# A computational survey of density and band gap in crystals of space group C2 that contain silicon

This table collects PBE results for the density and band gap of 6 crystals of space group C2 that contain silicon. I performed the calculations with VASP 6.6.1. The mean atomic mass is taken from the formula of each crystal and does not come from the computations.

| crystal | density (g/cm³) | mean atomic mass (u) | band gap (eV) |
|---|---|---|---|
| CaMg3Si4O12 | 3.080 | 20.9 | 4.7 |
| Si2GeO6 | 3.044 | 25.0 | 4.5 |
| ZrSi3O8 | 2.298 | 25.3 | 5.2 |
| SiGe | 3.892 | 50.4 | 0.0 |
| TaSi2 | 8.952 | 79.0 | 0.0 |
| Si3Sn4 | 5.165 | 79.9 | 0.0 |

I observe a tendency for the band gap to decrease as the density increases, with some exceptions. An exception is found for CaMg3Si4O12 and Si2GeO6: the density of CaMg3Si4O12 is higher (3.080 g/cm³ against 3.044 g/cm³), yet its band gap is larger (4.7 eV against 4.5 eV). Among the crystals, 3 contain oxygen. Their mean band gap is 4.8 eV, compared with 0.0 eV for the others.